## Computed mean nearest-neighbour distance and surface energy of films with (10-10) faces

The table lists the mean nearest-neighbour distance and surface energy of 12 films with (10-10) faces, calculated with PBEsol in the unnamed code.

| crystal | crystal structure | film | mean nearest-neighbour distance (Å) | surface energy (J/m²) |
|---|---|---|---|---|
| CuAuSn2(10-10) | P-3m1 | 14.7 Å | 2.6400 | 0.82 |
| CaGa2(10-10) | P6_3/mmc | 3.8 Å | 2.6491 | 1.12 |
| BaMo3Se3(10-10) | P6_3/m | 7.7 Å | 2.6863 | 0.36 |
| GaCuO2(10-10) | R-3m | 5.1 Å | 1.8091 | 1.32 |
| K2TiF6(10-10) | P-3m1 | 19.8 Å | 2.0681 | 0.19 |
| Sr3P2(10-10) | P-3m1 | 17.6 Å | 2.9746 | 1.09 |
| Ca3Ag3SbAs2(10-10) | P-62m | 6.2 Å | 2.7316 | 1.03 |
| ZrN(10-10) | NiAs type | 5.5 Å | 2.1879 | 2.29 |
| MgO(10-10) | P6_3/mmc | 12.1 Å | 1.9957 | 1.15 |
| CuAu2Sn3(10-10) | P-3m1 | 3.7 Å | 2.6470 | 0.67 |
| MgZnSe2(10-10) | R-3m | 5.5 Å | 2.4228 | 0.45 |
| Cu3AuSn4(10-10) | P-3m1 | 3.6 Å | 2.5668 | 0.75 |

The values gave no indication of a clear link between the surface energy and the mean nearest-neighbour distance. The calculations placed Sr3P2(10-10) at the top of the range in mean nearest-neighbour distance, with 2.9746 Å, and GaCuO2(10-10) at the bottom, with 1.8091 Å.